# Volume per atom and heat capacity at 300 K in crystals that contain phosphorus

For 12 crystals that contain phosphorus, the volume per atom and heat capacity at 300 K given below were obtained from PBEsol calculations performed in VASP 6.6.1.

```
crystal          volume per atom (Å³)  isobaric heat capacity at 300 K (J/(K·mol of atoms))
La4P3S (Pm-3m)                   26.1                                                  23.9
In2SbP (P-4m2)                   29.8                                                  23.6
Ca2PBr (R-3m)                    26.2                                                  24.1
Y4As3P (Pm-3m)                   23.3                                                  23.8
InBP2 (R3m)                      17.9                                                  20.6
Zr4PN3 (Pm-3m)                   13.4                                                  21.7
Al2PN (R-3m)                     11.8                                                  21.7
La4Sb3P (Pm-3m)                  31.9                                                  24.7
GaInP2 (R3m)                     22.7                                                  22.4
La4As3P (Pm-3m)                  28.1                                                  24.3
Sc4As3P (Pm-3m)                  19.4                                                  23.2
GaInP2 (P-4m2)                   22.6                                                  22.3
```

Among the entries, the highest heat capacity at 300 K belongs to La4Sb3P, at 24.7 J/(K·mol of atoms), and the lowest to InBP2, at 20.6 J/(K·mol of atoms). A higher heat capacity at 300 K generally goes with a larger volume per atom in this set.

La4P3S and In2SbP depart from this tendency. La4P3S has the higher heat capacity at 300 K (23.9 J/(K·mol of atoms) against 23.6 J/(K·mol of atoms)), yet its volume per atom (26.1 Å³) is smaller than that of In2SbP (29.8 Å³). Along Sc4As3P 23.2 J/(K·mol of atoms), Y4As3P 23.8 J/(K·mol of atoms), La4As3P 24.3 J/(K·mol of atoms), where one element descends its group in the periodic table, every step raises the heat capacity at 300 K.